Using UPET with PET-OMAD-S, the minimum optical phonon frequency and elastic constant C44 were calculated for 8 crystals of space group R3. The table below shows what came out.

| crystal | min. optical phonon at Γ (cm⁻¹) | C44 (GPa) |
|---|---|---|
| CuAuSn2 | 52.2 | 30.65 |
| SrHfC3N6 | 87.5 | 23.73 |
| Si13Sn | 99.5 | 41.09 |
| Ta3MoS6 | 106.6 | 131.12 |
| MgZnSn2O6 | 123.4 | 50.20 |
| Al2Ga3InN6 | 123.9 | 79.83 |
| MgZnGe2O6 | 130.6 | 54.95 |
| Ru4Si3Sn | 130.9 | 87.79 |

There is a tendency in the table: where the minimum optical phonon frequency is higher, the elastic constant C44 is usually higher as well. It is a tendency, not a strict law, so some crystals may not follow it. One exception is given by MgZnGe2O6 and Ta3MoS6, with values of minimum optical phonon frequency of 130.6 cm⁻¹ and 106.6 cm⁻¹ and values of elastic constant C44 of 54.95 GPa and 131.12 GPa. Here the crystal with the higher minimum optical phonon frequency, MgZnGe2O6, has the lower elastic constant C44. Of all the crystals in the table, Ta3MoS6 has the highest elastic constant C44, at 131.12 GPa, and SrHfC3N6 has the lowest elastic constant C44, at 23.73 GPa.